# Worked example: band gaps of crystals that contain tin

Below you will find 6 crystals that contain tin, together with their band gaps. These numbers were calculated using PySCF and RPBE. Note for beginners: the structures were not relaxed with the same method. That step was done beforehand with r2SCAN. The mean atomic mass is included for comparison. It follows from the formula rather than from the calculations.

```
crystal                mean atomic mass (u)  band gap (eV)
SrSnO3 (P6_3mc)                       50.87            2.5
SnS2 (I-42d)                          60.94            2.1
TiPdSn (half-Heusler)                 91.00            0.5
ZrPdSn (half-Heusler)                105.45            0.5
CuAu2Sn3 (P-6m2)                     135.60            0.0
AgAu2Sn3 (P-6m2)                     142.99            0.0
```

There is a tendency here: the higher the mean atomic mass, the smaller the band gap. It does not hold for every pair.

Band gaps calculated with RPBE are usually smaller than measured ones.